**Crystals that contain platinum and their formation energy, mean nearest-neighbour distance and effective electron mass**

We calculated the formation energy, mean nearest-neighbour distance and effective electron mass of 6 crystals that contain platinum with PBE in Quantum ESPRESSO 7.5. The results are collected in the table below.

| crystal | formation energy (eV/atom) | mean nearest-neighbour distance (Å) | electron mass (mₑ) |
|---|---|---|---|
| Ca2Pt3O8 (R-3m) | -1.383 | 2.09 | 1.6 |
| CaMgPt3O8 (R3m) | -1.275 | 2.07 | 1.2 |
| ZrPtGe (half-Heusler) | -1.007 | 2.68 | 1.1 |
| Ti2NiPtGe2 (P-4m2) | -0.756 | 2.49 | 0.9 |
| K2PtCl6 (Fm-3m) | -1.257 | 2.61 | 0.7 |
| K2PtBr6 (Fm-3m) | -1.098 | 2.77 | 0.5 |

K2PtBr6 has the largest mean nearest-neighbour distance, 2.77 Å. CaMgPt3O8 has the smallest, 2.07 Å. As a rule of thumb for this table, the larger the mean nearest-neighbour distance, the smaller the effective electron mass. Not every pair of crystals follows it. The tendency does not hold for Ca2Pt3O8 and CaMgPt3O8. For Ca2Pt3O8, the mean nearest-neighbour distance is 2.09 Å and the effective electron mass is 1.6 mₑ. For CaMgPt3O8, they are 2.07 Å and 1.2 mₑ. So Ca2Pt3O8 has the larger mean nearest-neighbour distance but the larger effective electron mass.